Computed outward shift of the neighbours and maximum shift of a host atom of point defects in crystals that contain selenium

Values of outward shift of the neighbours and maximum shift of a host atom were calculated for 11 point defects in crystals that contain selenium using r2SCAN in the unnamed code and are tabulated here.

| crystal | crystal structure | defect | mean outward shift of neighbours (Å) | max. shift of a host atom (Å) |
|---|---|---|---|---|
| Ge3SnTe2Se2 | Pm | Sn-on-Te antisite (6-fold site), cell of 32 atoms | -0.088 | 0.33 |
| Zn3Ga2Se6 | R3 | Ga vacancy (site 2 of 2), cell of 43 atoms | -0.134 | 0.17 |
| Cd3HgTe2SeS | Cm | Hg vacancy, cell of 31 atoms | -0.218 | 0.42 |
| CdCu2GeSe4 | I-42m | Ge vacancy, cell of 31 atoms | -0.137 | 0.25 |
| Cu3Se2 | P-42_1m | Cu vacancy (7-fold site), cell of 29 atoms | -0.057 | 0.08 |
| SnPb5Se2S4 | Cmmm | Sn-on-Se antisite (site 1 of 2), cell of 24 atoms | 0.007 | 0.12 |
| Mg2Cd2Te3Se | Pmmm | Cd-on-Mg antisite, cell of 32 atoms | 0.039 | 0.07 |
| SnPb3Se4 | Pmn2_1 | Pb-on-Se antisite (site 3 of 3), cell of 32 atoms | 0.059 | 0.39 |
| TaCu3Se4 | P-43m | Cu-on-Ta antisite, cell of 32 atoms | -0.041 | 0.06 |
| TaNb3Se8 | P2/m | Se vacancy (site 2 of 4), cell of 23 atoms | 0.347 | 0.41 |
| W4SeS7 | – | S vacancy (site 2 of 3), sheet, cell of 35 atoms | -0.024 | 0.09 |

Of the crystals in the table, the Se vacancy in TaNb3Se8 has the largest outward shift of the neighbours, at 0.347 Å, and the Hg vacancy in Cd3HgTe2SeS has the smallest outward shift of the neighbours, at -0.218 Å. Knowing the outward shift of the neighbours of a crystal here says little about its maximum shift of a host atom.